## Calculated net spin moment per atom, Debye temperature and Poisson's ratio for crystals of the CsCl type

The 7 crystals of the CsCl type in the following table were each treated with PBEsol in the unnamed code, and the table shows the calculated net spin moment per atom, Debye temperature and Poisson's ratio.

| crystal | net moment per atom (μB) | elastic Debye temperature (K) | Poisson's ratio |
|---|---|---|---|
| LiGd | 3.9 | 198 | 0.243 |
| GdAg | 3.6 | 193 | 0.334 |
| GdCu | 3.6 | 232 | 0.305 |
| FeCo | 2.2 | 512 | 0.298 |
| MnFe | 1.5 | 551 | 0.307 |
| CoGe | 0.4 | 285 | 0.408 |
| AlFe | 0.3 | 626 | 0.260 |

On the whole, the net spin moment per atom is smaller where the Debye temperature is higher. The trend does not hold everywhere. Compare LiGd and GdAg, with a Debye temperature of 198 K and 193 K respectively. Although LiGd has the higher Debye temperature, its net spin moment per atom of 3.9 μB is larger than the 3.6 μB found for GdAg. At the top of the range for Debye temperature is AlFe, with 626 K. At the bottom is GdAg, with 193 K.